Crystals that contain silicon and their calculated formation energy and density

Table 1 gives calculated values of formation energy and density for 10 crystals that contain silicon. The calculations used PBEsol and were run in SIESTA. The mean atomic mass is included for reference. It is obtained from the formula rather than computed.

| crystal | formation energy (eV/atom) | density (g/cm³) | mean atomic mass (u) |
|---|---|---|---|
| NiPdPt6Si8 (Pm) | -0.66 | 11.1 | 97.52 |
| CoPtSi (P6_3/mmc) | -0.50 | 12.7 | 94.03 |
| CoNiPt2Si2 (R3m) | -0.18 | 11.1 | 93.99 |
| TiTaW2Si4 (Pmm2) | -0.29 | 9.9 | 88.60 |
| MgSiSb2 (Pna2_1) | 0.00 | 4.0 | 73.98 |
| TiPdSi2 (Pmc2_1) | -0.55 | 6.0 | 52.61 |
| Mo3Si3C5 (Cm) | 0.33 | 6.4 | 39.29 |
| SnSiO4 (P-3m1) | -1.66 | 2.6 | 35.13 |
| Si5C (C2/m) | 0.16 | 2.5 | 25.41 |
| SiC3 (P-4m2) | 0.40 | 3.3 | 16.03 |

The data show a tendency for the density and the mean atomic mass to move together. A crystal with a higher density mostly has a higher mean atomic mass. Mo3Si3C5 runs against this tendency when compared with MgSiSb2. Its density is higher, with 6.4 g/cm³ as opposed to 4.0 g/cm³. Its mean atomic mass, however, is lower, with 39.29 u as opposed to 73.98 u. The atoms of MgSiSb2 are heavier, yet it is the less dense of the two. They take up more room, with a volume per atom of 30.494 Å³ against 10.232 Å³ for Mo3Si3C5. This accounts for the difference, since density is mean atomic mass over volume per atom.